# Work function and layer spacing in a set of sheets that contain tellurium

We used VASP with PBE+D3(BJ) to calculate the work function and layer spacing of 13 sheets that contain tellurium. The table shows what came out.

```
crystal                                  form  work function (eV)  layer spacing (Å)
FeTe                                 2 layers                 4.3              6.379
ZrHf2Te3Se3                          2 layers                 4.9              6.446
NiTe                                 3 layers                 4.5              6.493
TaAlTe4                              2 layers                 5.0              6.530
SiTe2                    parallel, Te over Si                 4.8              6.583
Zr2HfSnTe8                           2 layers                 5.1              6.598
VTe2         turned 180°, Te over a deeper Te                 4.5              6.648
TiTe2                    parallel, Te over Ti                 4.8              6.770
HfTe2                    parallel, Te over Hf                 4.7              6.846
FeRuTeC                              2 layers                 4.2              8.112
In2Te3                   parallel, Te over In                 5.3              9.743
HfTe3                                2 layers                 4.6              9.832
Ce2TeI2                   parallel, I over Te                 3.8             10.924
```

For these crystals, the work function does not follow the layer spacing in any obvious way. Looking at the layer spacing, the two ends are Ce2TeI2 (10.924 Å) and FeTe (6.379 Å).